## Crystals of four elements: effective electron mass and minimum direct gap

For 13 crystals of four elements, the effective electron mass and minimum direct gap were calculated with LDA+U using SIESTA, and the results are given below. Relaxed structures from PBE served as input for the calculations reported here.

| crystal | electron mass (mₑ) | minimum direct gap (eV) |
|---|---|---|
| SrCaHf2O6 (P4/mmm) | 0.475 | 3.85 |
| Sr2ZrHfO6 (I4/m) | 0.638 | 3.72 |
| SrCaZr2O6 (P4/mmm) | 0.492 | 3.48 |
| Ba2ZrTiO6 (Amm2) | 0.679 | 3.28 |
| Sr2HfTiO6 (I4/m) | 0.745 | 2.82 |
| SrCaTi2O6 (P4/mmm) | 0.612 | 2.48 |
| Na2TiWO6 (R3) | 0.893 | 2.23 |
| K2TiWO6 (R3m) | 1.033 | 2.12 |
| Li2GaInO4 (P-6m2) | 0.308 | 1.93 |
| HfSi2GeO8 (P2/m) | 0.588 | 1.62 |
| AlInCu2O4 (Imm2) | 0.443 | 1.19 |
| TiCu2WO6 (R3) | 0.971 | 0.98 |
| HfGeSn2O8 (P2/m) | 0.216 | 0.93 |

The largest effective electron mass in the table is found for K2TiWO6 (1.033 mₑ), the smallest for HfGeSn2O8 (0.216 mₑ). When the crystals are ordered by minimum direct gap, the values of the effective electron mass show no clear trend. A mean effective electron mass of 0.966 mₑ is obtained for the 3 crystals that contain tungsten, compared with 0.520 mₑ for the others.